### Bismuth-doped crystals that contain germanium and their change in volume per atom and distance to the site's neighbours

For 21 bismuth-doped crystals that contain germanium we calculated the change in volume per atom and distance to the site's neighbours with PET-OMat-S in UPET 0.3.1, and the table collects those values.

```
crystal,crystal structure,defect,change in volume (%),mean distance to neighbours (Å)
GeTe,R3m,"Bi-doped, cell of 32 atoms",0.2,2.876
Zr3Ti3SiGe2,P-62m,"Bi-doped, cell of 54 atoms",1.2,2.921
Ge7Sn,R3m,"Bi-doped, cell of 32 atoms",1.2,2.749
Si5Ge,P-3m1,"Bi-doped, cell of 48 atoms",1.4,2.643
Si2GeSnC2,I-4m2,"Bi-doped, cell of 30 atoms",1.6,2.354
Si2GeSn,P3m1,"Bi-doped, cell of 36 atoms",2.0,2.802
CdGeAs2,I-42d,"Bi-doped, cell of 40 atoms",2.2,2.786
SiGe,R-3m,"Bi-doped, cell of 28 atoms",2.7,2.704
TaGe2,P6_222,"Bi-doped, cell of 27 atoms",2.8,2.929
Si2Ge9C,P3m1,"Bi-doped, cell of 36 atoms",2.9,2.722
Ni8Si3Ge5,Pm,"Bi-doped, cell of 32 atoms",3.0,2.605
MnGeO3,R-3,"Bi-doped, cell of 40 atoms",3.6,2.261
Pd6Si2Ge,P3,"Bi-doped, cell of 27 atoms",3.7,2.800
MgGeN2,Pna2_1,"Bi-doped, cell of 32 atoms",3.8,2.184
Si3GeC2,P3m1,"Bi-doped, cell of 24 atoms",3.9,2.328
SiGe5,C222_1,"Bi-doped, cell of 24 atoms",4.4,2.735
ZrSi2Ge3N8,Imm2,"Bi-doped, cell of 28 atoms",4.5,2.224
SiGe5N8,I-4,"Bi-doped, cell of 28 atoms",4.8,2.166
Cd2GeSnO6,R3,"Bi-doped, cell of 40 atoms",5.3,2.209
ZrHfGe2O8,I-4,"Bi-doped, cell of 24 atoms",5.9,2.141
Si3GeO8,Immm,"Bi-doped, cell of 36 atoms",7.2,2.108
```

Among these crystals, Bi-doped Si3GeO8 has the largest change in volume per atom, 7.2 %, while Bi-doped GeTe has the smallest, 0.2 %. If you sort by distance to the site's neighbours, the change in volume per atom mostly goes down, so a larger distance to the site's neighbours tends to come with a smaller change in volume per atom. If you compare Bi-doped Pd6Si2Ge with Bi-doped Si2GeSnC2, it goes against the trend. Bi-doped Pd6Si2Ge has the larger distance to the site's neighbours (2.800 Å against 2.354 Å), and still its change in volume per atom (3.7 %) is larger than that of Bi-doped Si2GeSnC2 (1.6 %). We can write down one more exception with Bi-doped TaGe2 and Bi-doped Ge7Sn. The distance to the site's neighbours is larger for Bi-doped TaGe2, 2.929 Å compared with 2.749 Å for Bi-doped Ge7Sn. For change in volume per atom, though, the value of Bi-doped TaGe2, 2.8 %, is larger than the value of Bi-doped Ge7Sn, 1.2 %. For Bi-doped Ge7Sn and Bi-doped SiGe5 the distance to the site's neighbours hardly differs (2.749 Å and 2.735 Å), while the change in volume per atom clearly does (1.2 % and 4.4 %). For the change in volume per atom, the 4 crystals that contain oxygen give a mean of 5.5 %, and all the others a mean of 2.7 %.